For 10 crystals of two elements, the table gives the volume per atom, density and formation energy as calculated with PET-OMat-S. The calculations were run in UPET. The mean atomic mass in the table is not a result of the calculations. It follows directly from the chemical formula.

```
crystal  structure  volume per atom (Å³)  density (g/cm³)  formation energy (eV/atom)  mean atomic mass (u)
Al5Cu         Pmmn                  15.7            3.494                        0.00                    33
AgRu       WC type                  15.6           11.106                        0.57                   104
Al4Co         I4/m                  14.2            3.908                       −0.17                    33
GaAs     rock salt                  19.5            6.143                        0.00                    72
CoPd     NiAs type                  13.4           10.277                        0.09                    83
LiHg       WC type                  20.6            8.350                       −0.27                   104
Ta2In3        P4/m                  20.4           11.485                        0.26                   141
Ga2S3           Cc                  22.9            3.415                       −0.67                    47
HfGa       WC type                  19.5           10.587                       −0.27                   124
FeCo3       P4/mmm                  11.1            8.704                        0.02                    58
```

Across most of the table, the crystals with a higher density are also the ones with a higher mean atomic mass. This does not hold for Al4Co and Ga2S3. Although Al4Co has the higher density of the two (3.908 g/cm³ against 3.415 g/cm³), its mean atomic mass is lower, at 33 u against 47 u. The atoms of Ga2S3 are heavier than those of Al4Co, yet Ga2S3 is less dense. The reason is the volume per atom, which is 22.9 Å³ for Ga2S3 and 14.2 Å³ for Al4Co. Since density is the mean atomic mass divided by this volume, the extra room outweighs the heavier atoms. At 11.485 g/cm³, the density of Ta2In3 is the highest in this set, while Ga2S3 has the lowest density, 3.415 g/cm³.